The table below holds the maximum gap near the Fermi level and maximum atomic spin moment for 8 point defects in crystals that contain titanium. All values are computed with LAK in VASP. All structures come from an earlier relaxation with PBEsol, and I used them as they were.

```
crystal     crystal structure                                                             defect  max. gap near the Fermi level (eV)  max. spin moment of an atom (μB)
TiMnO3                    R3c                                       Mn vacancy, cell of 39 atoms                               0.610                               4.4
Mg2Ti3O8               P6_3mc                         Mg vacancy (4-fold site), cell of 25 atoms                               1.878                               0.6
ZrTiO4                  I-4m2  Bi-doped, −1% biaxial strain in the (001) plane, cell of 30 atoms                               1.433                               0.2
Zr3TiO8                 I-42m                                   H interstitial, cell of 25 atoms                               3.704                               0.6
BaSrZrTiO6              F-43m                                                            16.7% N                               0.605                               0.6
TiSiC2                 P6_3mc                                         Sc-doped, cell of 32 atoms                               1.396                               0.1
TiGeO4                   Cmmm                                       Ti vacancy, cell of 23 atoms                               2.526                               0.6
TiO2                 P4_2/mnm                                       Ti vacancy, cell of 23 atoms                               1.804                               0.7
```

Knowing the maximum gap near the Fermi level of a crystal in this table tells little about its maximum atomic spin moment. With maximum gap near the Fermi level values of 0.610 eV and 0.605 eV, the Mn vacancy in TiMnO3 and BaSrZrTiO6 with 16.7% N are almost alike in this respect. Their maximum atomic spin moment values, 4.4 μB and 0.6 μB, are not. In this table the H interstitial in Zr3TiO8 reaches the largest maximum gap near the Fermi level, 3.704 eV, while BaSrZrTiO6 with 16.7% N has the smallest maximum gap near the Fermi level, 0.605 eV.